### Band gap, volume per atom and density across crystals that contain magnesium

Calculated band gap, volume per atom and density for 21 crystals that contain magnesium follow. Method: PBEsol, program: GPAW. Atomic masses were taken from the formulas. They are not calculation output.

\begin{tabular}{lrrrrr}
\hline
crystal & structure & band gap (eV) & volume per atom (Å³) & mean atomic mass (u) & density (g/cm³) \\
\hline
Cs2Mg2I3Br3 & P-6m2 & 3.491 & 36.73 & 93.48 & 4.23 \\
MgZnHg2Te4 & Pmm2 & 0.303 & 32.45 & 125.16 & 6.40 \\
MgPbSeS & Pmm2 & 0.498 & 29.94 & 85.63 & 4.75 \\
NaMgHI2 & P2/m & 2.284 & 25.61 & 60.42 & 3.92 \\
MgPb & C2/m & 0.000 & 25.27 & 115.75 & 7.61 \\
Mg2SnPBr3 & P4/mmm & 0.000 & 25.06 & 62.57 & 4.15 \\
MgCd2S3 & I-4m2 & 1.637 & 23.89 & 57.55 & 4.00 \\
MgZn2Se3 & P3m1 & 1.457 & 23.58 & 65.33 & 4.60 \\
Mg2ScTaS6 & Fm-3m & 0.000 & 22.18 & 46.69 & 3.50 \\
Y2MgNiAg & Cmmm & 0.000 & 21.47 & 73.74 & 5.70 \\
LuMgHg2 & Heusler & 0.000 & 21.36 & 150.11 & 11.67 \\
Mg3PbSe2S2 & Cmmm & 1.127 & 21.13 & 62.77 & 4.93 \\
Mg4Se3O & Pm-3m & 1.468 & 17.99 & 43.77 & 4.04 \\
MgAg & CsCl type & 0.000 & 17.68 & 66.09 & 6.21 \\
LiMg2Pt & Heusler & 0.000 & 16.19 & 62.66 & 6.43 \\
MgHfTiPbO6 & F-43m & 1.791 & 12.60 & 55.39 & 7.30 \\
Mg2Zn3CdO6 & R3 & 1.194 & 12.46 & 37.76 & 5.03 \\
MgZnNi2 & Heusler & 0.000 & 12.33 & 51.77 & 6.97 \\
MgZrTa2O8 & P2 & 3.813 & 11.57 & 50.45 & 7.24 \\
Mg4HfSnO8 & P2/m & 3.531 & 11.24 & 37.32 & 5.51 \\
MgCO3 & R-3c & 4.995 & 9.32 & 16.86 & 3.00 \\
\hline
\end{tabular}

Volume per atom ranges from 9.32 Å³ for MgCO3 to 36.73 Å³ for Cs2Mg2I3Br3. As a rule, the volume per atom is larger in crystals whose mean atomic mass is higher.

LuMgHg2 and NaMgHI2 break the pattern. Mean atomic mass: 150.11 u for LuMgHg2, 60.42 u for NaMgHI2. Volume per atom: 21.36 Å³ for LuMgHg2, 25.61 Å³ for NaMgHI2, so the volume per atom of LuMgHg2 is smaller. Averaged over the 6 crystals that contain oxygen, volume per atom is 12.53 Å³. Over the remaining crystals it is 23.66 Å³. Calculated with PBEsol, band gaps usually come out smaller than in experiment.